Calculated values of maximum zone-centre phonon frequency without LO shift and formation energy are reported here for 9 crystals that contain barium. All calculations used MACE-MPA-0+D3(BJ) as implemented in MACE.

| crystal | structure | max. phonon at Γ, no LO shift (cm⁻¹) | formation energy (eV/atom) |
|---|---|---|---|
| BaSn2PbO6 | Amm2 | 663 | -2.044 |
| Ba2Br2O | Cmmm | 361 | -2.544 |
| BaLaGaO4 | I4mm | 571 | -2.886 |
| BaCe2SnO6 | R3 | 662 | -2.990 |
| Ba2CaB2O6 | R-3m | 1177 | -3.064 |
| Ba2YNbO6 | P4/mmm | 766 | -3.215 |
| BaCaTi2O6 | Pmm2 | 790 | -3.324 |
| Ba2SrTi3O9 | Cmmm | 754 | -3.337 |
| BaSr2Zr3O9 | P-3m1 | 800 | -3.443 |

Of all entries, BaSn2PbO6 shows the highest formation energy (-2.044 eV/atom) and BaSr2Zr3O9 the lowest (-3.443 eV/atom). Crystals with a higher formation energy tend to have a lower maximum zone-centre phonon frequency without LO shift. The tendency does not hold for Ba2CaB2O6 compared with Ba2SrTi3O9. With formation energy values of -3.064 eV/atom and -3.337 eV/atom, their maximum zone-centre phonon frequencies without LO shift are 1177 cm⁻¹ and 754 cm⁻¹, so the maximum zone-centre phonon frequency without LO shift of Ba2CaB2O6 is higher. Likewise, BaSn2PbO6 has a higher formation energy than BaLaGaO4 (-2.044 eV/atom against -2.886 eV/atom) and yet a maximum zone-centre phonon frequency without LO shift that is higher (663 cm⁻¹ against 571 cm⁻¹).